Computed band gaps of crystals that contain sodium

The following table covers 9 crystals that contain sodium. It shows their calculated band gaps, obtained with PBEsol in FLEUR MaX-R8.1. The atomic positions and cell shapes had already been relaxed with r2SCAN. The present calculations start from those structures. The mean atomic mass is not a calculated result. It follows directly from the formula of each crystal.

```
crystal       structure  band gap (eV)  mean atomic mass (u)
NaLiY2Te4            Cm           0.78                    90
Rb3NaH4              C2           2.68                    35
Na6CdSn2           C2/m           0.00                    54
Na3Bi          P6_3/mmc           0.00                    69
BaNaHfNbO6        F-43m           2.44                    53
NaSc2AgTeSe3       Pmmm           0.00                    73
NaNbN2             R-3m           1.00                    36
Rb3NaH4            Pmmm           2.22                    35
Ba3NaN         P6_3/mmc           0.00                    90
```

The mean atomic mass and the band gap tend to move in opposite directions. A crystal with a higher mean atomic mass usually has a smaller band gap. Not every pair fits. Compare NaLiY2Te4 (mean atomic mass 90 u, band gap 0.78 eV) with Na6CdSn2 (mean atomic mass 54 u, band gap 0.00 eV). The mean atomic mass is higher for NaLiY2Te4, and yet the band gap is larger.

With PBEsol, calculated band gaps tend to come out smaller than the measured values. It is worth remembering that some of these crystals exist only on paper. Calculations of this kind cannot show whether all of them can be made.